Values of volume per atom and density for 12 crystals of space group C2/c follow. They were calculated with PET-MAD-S 1.6 in UPET. The formula alone gives the mean atomic mass. It is not a calculated result.

| crystal | volume per atom (Å³) | mean atomic mass (u) | density (g/cm³) |
|---|---|---|---|
| YIn2N3 | 13.26 | 60.1 | 7.5 |
| HfTi2CN2 | 10.56 | 52.4 | 8.2 |
| InCuW2O8 | 11.64 | 56.2 | 8.0 |
| NaSi | 23.36 | 25.5 | 1.8 |
| Hg2As3I | 27.45 | 125.5 | 7.6 |
| BiO2 | 14.24 | 80.3 | 9.4 |
| Li2ZrO3 | 10.14 | 25.5 | 4.2 |
| NaVO3 | 13.82 | 24.4 | 2.9 |
| Si2Ge | 20.98 | 42.9 | 3.4 |
| CaGa4O7 | 13.55 | 35.9 | 4.4 |
| SbSe2 | 28.75 | 93.2 | 5.4 |
| Li2PbO3 | 10.71 | 44.8 | 7.0 |

The density is highest for BiO2 (9.4 g/cm³) and lowest for NaSi (1.8 g/cm³). In most cases a crystal with a higher density also has a higher mean atomic mass.

Compared with SbSe2, HfTi2CN2 has the higher density (8.2 g/cm³ against 5.4 g/cm³), yet its mean atomic mass of 52.4 u is lower than the 93.2 u of SbSe2. More room per atom makes SbSe2 less dense than HfTi2CN2, although its atoms are heavier. The volumes per atom are 28.75 Å³ and 10.56 Å³. The density hardly separates YIn2N3 (7.5 g/cm³) from Hg2As3I (7.6 g/cm³), while the mean atomic mass does, at 60.1 u and 125.5 u.